Calculated density of states near the Fermi level, volume per atom and formation energy of crystals that contain titanium

Listed below are 8 crystals that contain titanium together with their density of states near the Fermi level, volume per atom and formation energy, as calculated in VASP at the PBEsol level. The mean atomic mass in the table is not a calculated result. It follows directly from the chemical formula.

\begin{tabular}{lrrrrr}
\hline
crystal & structure & DOS within 0.2 eV of the Fermi level (states/eV per atom) & volume per atom (Å³) & mean atomic mass (u) & formation energy (eV/atom) \\
\hline
TiW & Cmmm & 1.35 & 15.6 & 116 & -0.03 \\
TiNiGePb & Pmn2\_1 & 0.44 & 17.8 & 97 & -0.27 \\
TiWSi & P-62m & 0.88 & 14.8 & 87 & -0.52 \\
TiVGe & I4/mmm & 0.57 & 14.7 & 57 & -0.63 \\
TiCo & P4/nmm & 1.17 & 13.0 & 53 & -0.17 \\
HfTi2MoC4 & C2/m & 0.33 & 10.5 & 52 & -0.73 \\
TiNb4C2N3 & R3m & 0.41 & 10.5 & 49 & -1.11 \\
Ti2Al5Mo & Pmm2 & 0.60 & 15.3 & 41 & -0.33 \\
\hline
\end{tabular}

As a general trend, a crystal with a larger volume per atom tends to have a higher formation energy too. Compare TiWSi with TiCo. The volume per atom is 14.8 Å³ for TiWSi and 13.0 Å³ for TiCo, so TiWSi has the larger volume per atom, but its formation energy is lower: -0.52 eV/atom against -0.17 eV/atom.